# Computed volume per atom and density for crystals that contain selenium

Calculated volume per atom and density for 19 crystals that contain selenium follow. Method: PBEsol+D3(BJ), program: VASP. Mean atomic mass is not a calculated result. It follows from the formula.

```
crystal      structure  volume per atom (Å³)  mean atomic mass (u)  density (g/cm³)
InSe              C2/m                  23.9                    97              6.7
SnSe              Pnma                  24.5                    99              6.7
Ga3Se       Cu3Au type                  18.9                    72              6.3
PbSe         rock salt                  27.3                   143              8.7
In3Se             P4mm                  24.1                   106              7.3
CdSe         rock salt                  21.6                    96              7.4
ZrSe2        CdI2 type                  23.1                    83              6.0
InSe          P6_3/mmc                  27.6                    97              5.8
Li2Se     antifluorite                  16.4                    31              3.1
PtSe2        CdI2 type                  18.7                   118             10.4
LaBiSe2O        P4/nmm                  23.4                   104              7.4
SnSe            I4/mmm                  25.8                    99              6.4
TaSe2        CdI2 type                  19.7                   113              9.5
PbSe         CsCl type                  24.3                   143              9.8
YSe          rock salt                  22.3                    84              6.3
As2Se         I4_1/amd                  20.2                    76              6.3
WMo3Se8           Pmm2                  18.6                    92              8.2
SnSe2        CdI2 type                  23.9                    92              6.4
CdSe          wurtzite                  27.4                    96              5.8
```

As a rule, the mean atomic mass is higher in crystals whose density is higher. Compare WMo3Se8 and SnSe (I4/mmm): density is 8.2 g/cm³ and 6.4 g/cm³, mean atomic mass is 92 u and 99 u. So WMo3Se8 has the higher density but the lower mean atomic mass. The lower density of SnSe (I4/mmm) comes from more room per atom, not lighter atoms. Volume per atom is 25.8 Å³ for SnSe (I4/mmm) and 18.6 Å³ for WMo3Se8. Since density is mean atomic mass divided by volume per atom, this outweighs the heavier atoms of SnSe (I4/mmm). At the top of the density range is PtSe2 with 10.4 g/cm³. At the bottom is Li2Se with 3.1 g/cm³.